## Calculated volume per atom and band gap for crystals of space group Pmmn

The volume per atom and band gap of 7 crystals of space group Pmmn follow. They were calculated with VASP 6.6.1, using PBE. The mean atomic mass is taken directly from the formula.

```
crystal   volume per atom (Å³)  band gap (eV)  mean atomic mass (u)
NiSi                      11.7           0.00                 43.39
Ti2NiSi3                  13.8           0.00                 39.78
LaBe2                     17.6           0.00                 52.31
SiF                       21.3           0.46                 23.54
LaAgS2                    23.4           1.43                 77.72
KScSe2                    26.8           1.35                 60.50
ZnPb2N2                   27.7           0.63                101.56
```

In most cases a larger volume per atom goes with a larger band gap. This is a tendency, not a law. Compare ZnPb2N2 and LaAgS2. The volume per atom of ZnPb2N2 is larger: 27.7 Å³ against 23.4 Å³. But its band gap is smaller: 0.63 eV against 1.43 eV. With PBE, band gaps usually come out too small.